Here are 16 crystals that contain sulfur. Their formation energy, density and volume per atom were calculated with PET-OMat-S+D3(BJ) in UPET.

```json
[
  {"crystal": "Pt4SeS7 (P3m1)", "formation energy (eV/atom)": -0.473, "density (g/cm³)": 8.505, "volume per atom (Å³)": 17.63},
  {"crystal": "AlGaIn2S6 (R3)", "formation energy (eV/atom)": -0.764, "density (g/cm³)": 4.380, "volume per atom (Å³)": 19.67},
  {"crystal": "Ag2BiAsS4 (C2/m)", "formation energy (eV/atom)": -0.234, "density (g/cm³)": 6.545, "volume per atom (Å³)": 19.91},
  {"crystal": "CuInS2 (R3m)", "formation energy (eV/atom)": -0.490, "density (g/cm³)": 4.838, "volume per atom (Å³)": 20.81},
  {"crystal": "Zn2SeS (Cm)", "formation energy (eV/atom)": -0.760, "density (g/cm³)": 4.780, "volume per atom (Å³)": 21.00},
  {"crystal": "TaAgS3 (Pnma)", "formation energy (eV/atom)": -0.715, "density (g/cm³)": 5.948, "volume per atom (Å³)": 21.50},
  {"crystal": "Ge2Sn2SeS7 (P3m1)", "formation energy (eV/atom)": -0.392, "density (g/cm³)": 4.387, "volume per atom (Å³)": 21.64},
  {"crystal": "Ga4Se3S (P3m1)", "formation energy (eV/atom)": -0.590, "density (g/cm³)": 4.788, "volume per atom (Å³)": 23.75},
  {"crystal": "Hf2Sn3Se5S5 (P3m1)", "formation energy (eV/atom)": -0.890, "density (g/cm³)": 5.903, "volume per atom (Å³)": 23.78},
  {"crystal": "CaZn2SeS2 (P3m1)", "formation energy (eV/atom)": -1.099, "density (g/cm³)": 3.651, "volume per atom (Å³)": 23.80},
  {"crystal": "Lu2HgS4 (spinel)", "formation energy (eV/atom)": -1.642, "density (g/cm³)": 6.732, "volume per atom (Å³)": 23.92},
  {"crystal": "Ga6Se5S (Cm)", "formation energy (eV/atom)": -0.582, "density (g/cm³)": 4.880, "volume per atom (Å³)": 23.97},
  {"crystal": "Ga4Te2SeS (Cm)", "formation energy (eV/atom)": -0.454, "density (g/cm³)": 5.070, "volume per atom (Å³)": 26.41},
  {"crystal": "In2SeS (P-3m1)", "formation energy (eV/atom)": -0.541, "density (g/cm³)": 5.075, "volume per atom (Å³)": 27.87},
  {"crystal": "InAgTeS (I2_12_12_1)", "formation energy (eV/atom)": -0.321, "density (g/cm³)": 5.596, "volume per atom (Å³)": 28.36},
  {"crystal": "Cd4TeSe2S (P-42m)", "formation energy (eV/atom)": -0.518, "density (g/cm³)": 5.452, "volume per atom (Å³)": 29.21}
]
```

Here the formation energy and the density look unrelated. The highest formation energy belongs to Ag2BiAsS4 (-0.234 eV/atom) and the lowest to Lu2HgS4 (-1.642 eV/atom).